Computed values for films with (0001) faces: work function and density of states near the Fermi level

Each row of the table is one of 7 films with (0001) faces. The work function and density of states near the Fermi level are given for each. The calculations used r2SCAN+rVV10 and were run in VASP. Before these calculations, each structure was relaxed with r2SCAN.

| crystal | crystal structure | film | work function (eV) | DOS within 0.2 eV of the Fermi level (states/eV per atom) |
|---|---|---|---|---|
| Ti3N2(0001) | R-3c | 9.5 Å | 4.60 | 0.73 |
| Ti3Pb(0001) | P6_3/mmc | 9.5 Å | 4.32 | 1.43 |
| NbSi2(0001) | P6_222 | 10.9 Å | 4.13 | 0.73 |
| WMo2(0001) | CdI2 type | 8.2 Å | 4.23 | 0.77 |
| Sc3Al(0001) | P6_3/mmc | 9.9 Å | 3.83 | 1.44 |
| BaPb3(0001) | R-3m | 22.6 Å | 3.12 | 0.45 |
| Zr3N2(0001) | R-3c | 10.4 Å | 4.58 | 0.66 |

For Sc3Al(0001) the density of states near the Fermi level is 1.44 states/eV per atom. No crystal in the table goes above that. For BaPb3(0001) it is 0.45 states/eV per atom, and none goes below. In this table, knowing the work function of a crystal tells you little about its density of states near the Fermi level. The two are not clearly linked.